**Calculated substitution energy and distance to the site's neighbours for aluminium-doped crystals**

I ran PBEsol calculations in VASP for 16 aluminium-doped crystals and collected their substitution energy and distance to the site's neighbours in the table below.

\begin{tabular}{lrrrr}
\hline
crystal & crystal structure & defect & substitution energy (eV) & mean distance to neighbours (Å) \\
\hline
SiGeO4 & C222\_1 & Al-doped, cell of 24 atoms & -1.0 & 1.7443 \\
GaN & wurtzite & Al-doped, cell of 36 atoms & -1.8 & 1.8997 \\
WSnO5 & Pmc2\_1 & Al-doped, cell of 28 atoms & -1.8 & 1.9322 \\
Zr3Ge3N8 & C2 & Al-doped, cell of 28 atoms & -1.1 & 1.9554 \\
Sc2GaInO6 & R3 & Al-doped, cell of 40 atoms & -2.8 & 1.9591 \\
Zn2BeCd3S6 & P3m1 & Al-doped, cell of 36 atoms & 0.0 & 2.2791 \\
Cu2ZnSnS4 & I-42m & Al-doped, cell of 32 atoms & -1.6 & 2.2802 \\
MgCdS2 & P3m1 & Al-doped, cell of 36 atoms & 0.1 & 2.2892 \\
Cd2SeS & P3m1 & Al-doped, cell of 36 atoms & 0.0 & 2.3431 \\
InCuSe2 & I-42d & Al-doped, cell of 32 atoms & -0.7 & 2.4381 \\
Ni2Ge & P6\_3/mmc & Al-doped, cell of 36 atoms & -0.6 & 2.5140 \\
Ni3Sn & P6\_3/mmc & Al-doped, cell of 24 atoms & -0.7 & 2.5549 \\
Be4GaRe & F-43m & Al-doped, cell of 24 atoms & -0.8 & 2.5838 \\
ZnCdTe2 & P3m1 & Al-doped, cell of 36 atoms & 0.9 & 2.6452 \\
Ti3Ga & P6\_3/mmc & Al-doped, cell of 24 atoms & 0.3 & 2.8060 \\
HfAu2 & I4/mmm & Al-doped, cell of 27 atoms & 0.7 & 2.8531 \\
\hline
\end{tabular}

The data show a positive link between distance to the site's neighbours and substitution energy, although some crystals may not follow it. I find that Al-doped Be4GaRe and Al-doped MgCdS2 break the tendency. Al-doped Be4GaRe has the larger distance to the site's neighbours (2.5838 Å to 2.2892 Å), while its substitution energy, -0.8 eV, is lower than that of Al-doped MgCdS2, 0.1 eV. Crystals that contain oxygen (3 of them) average -1.9 eV in substitution energy, while the remaining ones average -0.4 eV. Of all entries, Al-doped ZnCdTe2 shows the highest substitution energy (0.9 eV), while Al-doped Sc2GaInO6 shows the lowest substitution energy (-2.8 eV). The distance to the site's neighbours of Al-doped Cu2ZnSnS4, 2.2802 Å, is close to that of Al-doped MgCdS2, 2.2892 Å. Their substitution energies are not close: -1.6 eV for Al-doped Cu2ZnSnS4 and 0.1 eV for Al-doped MgCdS2. The defects are neutral, and their energies are for atoms exchanged with the pure elements.